Computed bulk moduli for crystals of space group Pm-3m

We calculated the bulk moduli of 12 crystals of space group Pm-3m with PBEsol in the unnamed plane-wave code. The table collects the results. The mean atomic mass follows from the formula and is not a calculated result.

| crystal | bulk modulus (GPa) | mean atomic mass (u) |
|---|---|---|
| ErPt3 | 197 | 188.1 |
| Pt3Sn | 230 | 176.0 |
| Au3Ag | 161 | 174.7 |
| NbIr3 | 346 | 167.4 |
| Pt3Ga | 249 | 163.7 |
| ScIr3 | 272 | 155.4 |
| HfRh3 | 246 | 121.8 |
| SnSb | 61 | 120.2 |
| GdPd3 | 145 | 119.1 |
| ScPd3 | 169 | 91.1 |
| ScRu3C | 260 | 72.0 |
| ScCo3C | 235 | 46.8 |

Among these crystals, NbIr3 has the highest bulk modulus, at 346 GPa, and SnSb the lowest bulk modulus, at 61 GPa. No clear relation between mean atomic mass and bulk modulus appears in these data. Nearly equal mean atomic mass does not imply similar bulk modulus: HfRh3 and SnSb have 121.8 u and 120.2 u, but 246 GPa and 61 GPa.